Films with (100) faces: density of states near the Fermi level and work function

The table lists density of states near the Fermi level and work function for 10 films with (100) faces. We compute every value with AM05, running SIESTA. We take the crystal structures as relaxed beforehand with PBEsol, and compute everything here on top of them.

```json
[
  {"crystal": "CoCu(100)", "crystal structure": "C2/m", "film": "4.0 Å", "DOS within 0.2 eV of the Fermi level (states/eV per atom)": 0.930, "work function (eV)": 4.7},
  {"crystal": "LaFeGe3(100)", "crystal structure": "I4mm", "film": "8.6 Å", "DOS within 0.2 eV of the Fermi level (states/eV per atom)": 0.690, "work function (eV)": 3.7},
  {"crystal": "YRu2P2(100)", "crystal structure": "I4/mmm", "film": "6.0 Å", "DOS within 0.2 eV of the Fermi level (states/eV per atom)": 0.567, "work function (eV)": 3.9},
  {"crystal": "RuO2(100)", "crystal structure": "rutile", "film": "8.9 Å", "DOS within 0.2 eV of the Fermi level (states/eV per atom)": 0.559, "work function (eV)": 5.5},
  {"crystal": "AgAuPdSn(100)", "crystal structure": "Pmn2_1", "film": "7.0 Å", "DOS within 0.2 eV of the Fermi level (states/eV per atom)": 0.490, "work function (eV)": 4.6},
  {"crystal": "NbMo(100)", "crystal structure": "Cmmm", "film": "6.4 Å", "DOS within 0.2 eV of the Fermi level (states/eV per atom)": 1.875, "work function (eV)": 3.2},
  {"crystal": "Ta2WMo2(100)", "crystal structure": "C2/m", "film": "13.0 Å", "DOS within 0.2 eV of the Fermi level (states/eV per atom)": 0.683, "work function (eV)": 3.6},
  {"crystal": "YAlSi(100)", "crystal structure": "Cmcm", "film": "8.0 Å", "DOS within 0.2 eV of the Fermi level (states/eV per atom)": 0.475, "work function (eV)": 3.2},
  {"crystal": "RbMnTe2(100)", "crystal structure": "I-4m2", "film": "8.6 Å", "DOS within 0.2 eV of the Fermi level (states/eV per atom)": 0.399, "work function (eV)": 3.7},
  {"crystal": "Ag3Sn(100)", "crystal structure": "Pmmn", "film": "7.2 Å", "DOS within 0.2 eV of the Fermi level (states/eV per atom)": 0.293, "work function (eV)": 4.3}
]
```

Density of states near the Fermi level goes up and down with no clear relation to work function in these crystals. NbMo(100) has the highest density of states near the Fermi level in the table, 1.875 states/eV per atom, and Ag3Sn(100) has the lowest, 0.293 states/eV per atom.